## Films with (010) faces that contain phosphorus: ionisation energy and band gap

The table lists ionisation energy and band gap for 7 films with (010) faces that contain phosphorus, calculated with PBE+D3(BJ) in GPAW. The input structures are PBEsol relaxed structures.

```
crystal,crystal structure,film,ionisation energy (eV),band gap (eV)
Al3GaP4(010),Cm,3.9 Å,5.78,2.16
AlGaInP3(010),Imm2,4.0 Å,5.51,1.72
AlIn2P3(010),Imm2,12.2 Å,5.21,1.34
Ga2AsP(010),Cm,11.7 Å,5.19,1.30
Al4AsP3(010),Cm,9.8 Å,5.61,0.92
Ga3InAs2P2(010),Cm,10.0 Å,5.09,0.90
AlGa4InAs2P4(010),Cm,17.8 Å,5.18,0.82
```

Ionisation energy spans from 5.09 eV for Ga3InAs2P2(010) to 5.78 eV for Al3GaP4(010). Crystals with a higher ionisation energy mostly have a larger band gap, with some exceptions. One exception: the ionisation energy of Al4AsP3(010) is higher than that of AlIn2P3(010), 5.61 eV against 5.21 eV, yet its band gap, 0.92 eV, is smaller than 1.34 eV. For the 4 crystals that contain indium, mean ionisation energy is 5.25 eV. For all others it is 5.53 eV.